# Calculated lattice parameter a and density for crystals with the rock-salt structure

This table gives computed lattice parameter a and density for 13 crystals with the rock-salt structure. The calculations used revPBE+D3(BJ) as implemented in the unnamed code. The mean atomic mass follows from the composition. It is not an output of the calculations.

| crystal | a (Å) | density (g/cm³) | mean atomic mass (u) |
|---|---|---|---|
| TiC | 4.270 | 5.11 | 29.94 |
| MnO | 4.454 | 5.33 | 35.47 |
| NiO | 4.202 | 6.69 | 37.35 |
| ZrC | 4.658 | 6.79 | 51.62 |
| ZrN | 4.544 | 7.45 | 52.62 |
| ScAs | 5.377 | 5.12 | 59.94 |
| MnSe | 5.255 | 6.13 | 66.95 |
| LaP | 5.964 | 5.32 | 84.94 |
| HfC | 4.612 | 12.90 | 95.25 |
| TaN | 4.371 | 15.50 | 97.48 |
| SnSe | 5.942 | 6.26 | 98.84 |
| HgS | 5.461 | 9.49 | 116.33 |
| SnSb | 6.059 | 7.18 | 120.23 |

SnSb has the largest lattice parameter a in the table, at 6.059 Å. NiO has the smallest, at 4.202 Å. A larger lattice parameter a usually goes with a higher mean atomic mass in this set.

The trend does not hold for ZrC and TaN. ZrC has a lattice parameter a of 4.658 Å, which is larger than the 4.371 Å of TaN. Its mean atomic mass of 51.62 u is still lower than the 97.48 u of TaN. The series TiC 4.270 Å, ZrC 4.658 Å, HfC 4.612 Å replaces one element by its heavier group neighbours. The lattice parameter a rises at some steps and falls at others.